**Computed lattice parameter c and density for a set of crystals of the NiAs type that contain bismuth**

What follows is a table of lattice parameter c and density for 13 crystals of the NiAs type that contain bismuth, computed with UPET at the PET-OMat-S level.

```
crystal	c (Å)	density (g/cm³)
SnBi	7.539	8.09
BiSb	7.802	8.32
InBi	7.583	8.39
BiSe	8.405	8.50
TiBi	6.115	8.78
MnBi	5.689	9.46
CuBi	5.140	10.38
PdBi	5.803	11.25
NiBi	5.180	11.36
CoBi	5.361	11.72
RhBi	5.738	12.01
AuBi	5.688	12.83
PtBi	5.596	14.21
```

The density ranges from 8.09 g/cm³ for SnBi up to 14.21 g/cm³ for PtBi. Across the table, crystals with a larger lattice parameter c tend to have a lower density, although the trend is not strict. An example that runs the other way is RhBi, whose lattice parameter c of 5.738 Å is larger than the 5.140 Å of CuBi, while its density, 12.01 g/cm³, is higher than the 10.38 g/cm³ found for CuBi. Although the lattice parameter c of MnBi is close to that of RhBi, at 5.689 Å compared with 5.738 Å, the two crystals have clearly different densities, 9.46 g/cm³ for MnBi and 12.01 g/cm³ for RhBi.